Here are 14 crystals that contain carbon together with their density and volume per atom. These values are calculated, not measured: the method is PBE, and the program is VASP 6.6.1. The mean atomic mass listed here follows from the formula and does not depend on the calculations.

```
crystal,mean atomic mass (u),density (g/cm³),volume per atom (Å³)
Be2C3 (Pm-3m),11,2.1,8.6
BC5 (P6/mmm),12,2.5,8.0
AlC2 (P4/mmm),17,3.3,8.4
Si3C (Pmn2_1),24,2.8,14.5
Si4C (P1),25,2.6,16.1
Si13C3 (Cm),25,2.5,16.4
ZnC2 (I4/mmm),30,3.2,15.3
BaC5 (P6/mmm),33,5.0,10.8
Y2CF2 (P-3m1),46,5.0,15.0
CdP2C (P-4m2),47,4.7,16.5
TaMo2C3 (I4mm),68,8.7,13.0
Ru2C (Pbcn),71,10.3,11.5
Ta2C3 (P-3m1),80,13.0,10.2
WC (Cmmm),98,13.8,11.8
```

The density ranges from 2.1 g/cm³ for Be2C3 up to 13.8 g/cm³ for WC. There is a clear tendency here: where the density is higher, the mean atomic mass is usually higher too. A departure from this is found for AlC2 and Si4C. Although the density of AlC2 is higher (3.3 g/cm³ versus 2.6 g/cm³), its mean atomic mass is lower (17 u versus 25 u). The reason Si4C is less dense than AlC2, despite its heavier atoms, is the volume per atom, 16.1 Å³ for Si4C against 8.4 Å³ for AlC2. Splitting the table helps here. The 3 crystals that contain silicon average 2.6 g/cm³ in density, while the rest average 6.5 g/cm³. The volumes here come from PBE, which usually gives them slightly too large, so the densities are slightly too low.